Using VASP at the PBEsol level, the volume per atom and density were worked out for 9 crystals that contain phosphorus, as the table shows. Unlike the other columns, the mean atomic mass required no calculation beyond the formula.

```
crystal,structure,mean atomic mass (u),volume per atom (Å³),density (g/cm³)
Al2In4AsP5,Pm,62,24.0,4.281
Ga2AsP,Pm,61,21.3,4.774
Ca3Ag3SbP2,P-6,70,20.7,5.585
AlGaIn2As3P,Pm,73,24.7,4.895
InAsP2,Cm,63,21.0,4.973
Sb2PCl,P3m1,77,24.7,5.219
Na6PN,P-6m2,23,19.9,1.906
GaInP2,P-4m2,62,22.6,4.522
Al2Ga3P5,Cm,42,20.2,3.430
```

The mean atomic mass and the density tended to go up together in this table. Not every pair followed this tendency. Al2In4AsP5 had the higher mean atomic mass (62 u against 61 u for Ga2AsP), yet its density was lower: 4.281 g/cm³ against 4.774 g/cm³. What made Al2In4AsP5 less dense than Ga2AsP was the space its atoms took up, 24.0 Å³ each compared with 21.3 Å³. Density is the mean atomic mass divided by the volume per atom, and the larger volume of Al2In4AsP5 outweighed the greater mass of its atoms.